**Formation energy, lattice parameter a and lattice parameter b of crystals of space group Pc that contain sulfur**

For 9 crystals of space group Pc that contain sulfur we have calculated the formation energy, lattice parameter a and lattice parameter b with MACE-MPA-0, using MACE, and the results are collected in the following table. Unlike the other columns, the mean atomic mass is not calculated but follows from the formula alone.

```
crystal     formation energy (eV/atom)   a (Å)  b (Å)  mean atomic mass (u)
HfTiS4                           -1.27  5.9698   6.26                  59.1
Ga2Cu2Te3S                       -0.35  7.2682   8.38                  85.2
Li2MgSnS4                        -1.06  6.4991   6.92                  35.6
ZrHfS4                           -1.44  6.1252   6.40                  66.3
ZrVS4                            -0.99  6.0327   6.25                  45.1
SnSeS                            -0.32  6.7441   8.38                  76.6
Li2ZnSnS4                        -0.91  6.4336   6.80                  40.8
Li2MnSnS4                        -0.86  6.4910   6.89                  39.5
Fe2GeSeS2                        -0.36  5.7201   5.68                  54.6
```

On the whole, the lattice parameter a is larger where the lattice parameter b is larger. This is a tendency, not a strict law. The tendency does not hold for HfTiS4 and ZrVS4. Here the crystal with the larger lattice parameter b, HfTiS4 (6.26 Å against 6.25 Å), has the smaller lattice parameter a: 5.9698 Å against 6.0327 Å.